# Computed minimum optical phonon frequency and maximum zone-centre phonon frequency without LO shift of selected crystals that contain sodium

The data set contains 10 crystals that contain sodium. For each, the minimum optical phonon frequency and maximum zone-centre phonon frequency without LO shift were calculated with PET-OMat-S, using UPET 0.3.1.

```
crystal,min. optical phonon at Γ (cm⁻¹),"max. phonon at Γ, no LO shift (cm⁻¹)"
Na2SbH2Cl (Pm),-1351.6,1608.39
Na6VWO8 (P2),-270.0,733.11
NaHf2BiO6 (I-42m),-161.3,802.70
Na6TeC (P-6m2),-84.8,329.91
RbK3Na4Se4 (P-43m),24.5,171.98
NaMgCuTe2 (P-4m2),35.9,279.18
Na6WPbO8 (P2),48.7,730.96
Na3PSe4 (I-43m),61.1,392.92
Na3P (Fm-3m),98.1,192.84
NaInS2 (R-3m),113.9,271.41
```

- NaInS2 shows the highest minimum optical phonon frequency in the set, 113.9 cm⁻¹, while Na2SbH2Cl shows the lowest, -1351.6 cm⁻¹.
- Crystals with a higher maximum zone-centre phonon frequency without LO shift tend to have a lower minimum optical phonon frequency, although the relation is not strict.
- One case that departs from this is Na3PSe4, whose maximum zone-centre phonon frequency without LO shift of 392.92 cm⁻¹ exceeds the 171.98 cm⁻¹ of RbK3Na4Se4, while its minimum optical phonon frequency of 61.1 cm⁻¹ is higher than the 24.5 cm⁻¹ of RbK3Na4Se4.
- Another exception is found for Na6WPbO8 and Na6TeC. Of the two, Na6WPbO8 has the higher maximum zone-centre phonon frequency without LO shift, at 730.96 cm⁻¹ against 329.91 cm⁻¹, while its minimum optical phonon frequency (48.7 cm⁻¹) is higher than that of Na6TeC (-84.8 cm⁻¹).

Where a phonon frequency in the table is negative, it should be read as an imaginary frequency. This indicates that the structure is unstable in the form considered.